### Calculated lattice parameter a, formation energy and lattice parameter b for crystals of space group Pmmm that contain oxygen

The table below lists 6 crystals of space group Pmmm that contain oxygen with their lattice parameter a, formation energy and lattice parameter b. All of these values come from PW91 calculations run in SIESTA.

```
crystal,a (Å),formation energy (eV/atom),b (Å)
Ta3WO8,2.846,-2.59,7.04
Nb3WO8,2.863,-2.55,7.03
Hf3GeO8,3.174,-3.02,6.74
Ti2VWO8,2.930,-2.64,6.59
V3WO8,2.869,-2.49,6.56
Ti3GeO8,2.956,-2.76,6.52
```

If you scan the lattice parameter a column, the top value belongs to Hf3GeO8 with 3.174 Å and the bottom value to Ta3WO8 with 2.846 Å. In general, a higher formation energy comes with a smaller lattice parameter a in this table, with some exceptions. One pair that breaks the pattern is V3WO8 and Ta3WO8. The formation energy of V3WO8 is -2.49 eV/atom and that of Ta3WO8 is -2.59 eV/atom, yet the lattice parameter a of V3WO8, 2.869 Å, is larger than the 2.846 Å of Ta3WO8. Going down a group gives a clean trend here: V3WO8 2.869 Å, Nb3WO8 2.863 Å, Ta3WO8 2.846 Å. The lattice parameter a goes down each time.